Computed density, lattice parameter a and band gap, crystals of space group P-3m1

Scope: 6 crystals of space group P-3m1. Quantities: density, lattice parameter a and band gap. Method: RPBE, run in Quantum ESPRESSO. Volumes from RPBE are usually slightly larger than measured ones. Densities are correspondingly slightly too low.

```
crystal,density (g/cm³),a (Å),band gap (eV)
Sb2O3,6.49,3.85,0.505
Bi2O3,9.57,3.91,1.240
La2O3,6.32,3.96,3.928
SiGe,3.71,3.98,0.000
Al3Ni2Rh,6.43,4.18,0.000
Al3RhRu2,7.79,4.27,0.000
```

- The lattice parameter a and the band gap tend to move in opposite directions. Where the lattice parameter a is larger, the band gap is mostly smaller.
- One exception is La2O3 against Sb2O3: La2O3 has the larger lattice parameter a (3.96 Å against 3.85 Å), yet its band gap is larger (3.928 eV against 0.505 eV).
- For the 3 crystals that contain oxygen, the mean band gap is 1.891 eV, compared with 0.000 eV for the others.